**Properties of crystals of two elements: elastic constant C12, Fermi velocity and Young's modulus**

Listed here are 13 crystals of two elements together with their elastic constant C12, Fermi velocity and Young's modulus. All values were obtained from revPBE calculations carried out in SIESTA 5.4.2.

| crystal | structure | C12 (GPa) | mean Fermi velocity (×10⁵ m/s) | Young's modulus (GPa) |
|---|---|---|---|---|
| NbIr3 | Cu3Au type | 214 | 5.90 | 490 |
| NbRh3 | Cu3Au type | 178 | 4.96 | 359 |
| Pd3Pt | Cu3Au type | 160 | 2.53 | 138 |
| InPt3 | Cu3Au type | 159 | 3.70 | 168 |
| FePd3 | Cu3Au type | 138 | 3.21 | 178 |
| MoSb | CsCl type | 101 | 4.56 | 198 |
| Al2Ir | P4/mmm | 34 | 8.66 | 183 |
| Al2Ru | P4/mmm | 32 | 8.19 | 181 |
| Al2Rh | P4/mmm | 31 | 7.07 | 160 |
| Al2Pt | P4/mmm | 31 | 8.12 | 119 |
| Li3Hg | Fm-3m | 31 | 8.49 | 32 |
| Li3Au | Cu3Au type | 29 | 6.86 | 43 |
| LiHg | CsCl type | 28 | 12.20 | 67 |

At 214 GPa, NbIr3 has the highest elastic constant C12 in the table, and LiHg, at 28 GPa, has the lowest. A higher elastic constant C12 tends to go with a higher Young's modulus, although the relation is not strict. Against this tendency, the Young's modulus of Pd3Pt is lower than that of Al2Ir, 138 GPa as opposed to 183 GPa, even though Pd3Pt has the higher elastic constant C12 of the two (160 GPa as opposed to 34 GPa). For the 4 crystals that contain aluminium, the mean elastic constant C12 comes to 32 GPa, whereas the other crystals average 115 GPa.